Calculated lattice parameter c and volume per atom of crystals with the hcp structure

We calculated the lattice parameter c and volume per atom of 10 crystals with the hcp structure with CHGNet 0.3.0, using the chgnet package. The results are collected in the table.

\begin{tabular}{lrr}
\hline
crystal & c (Å) & volume per atom (Å³) \\
\hline
Be & 3.67 & 8.087 \\
Co & 4.04 & 10.896 \\
Cu & 4.14 & 11.810 \\
Cr & 4.29 & 11.925 \\
Os & 4.31 & 14.358 \\
Ir & 4.40 & 14.568 \\
Tc & 4.40 & 14.557 \\
Hf & 5.16 & 22.375 \\
Lu & 5.65 & 29.853 \\
Tl & 5.76 & 31.533 \\
\hline
\end{tabular}

There is a tendency for the volume per atom to be larger when the lattice parameter c is larger.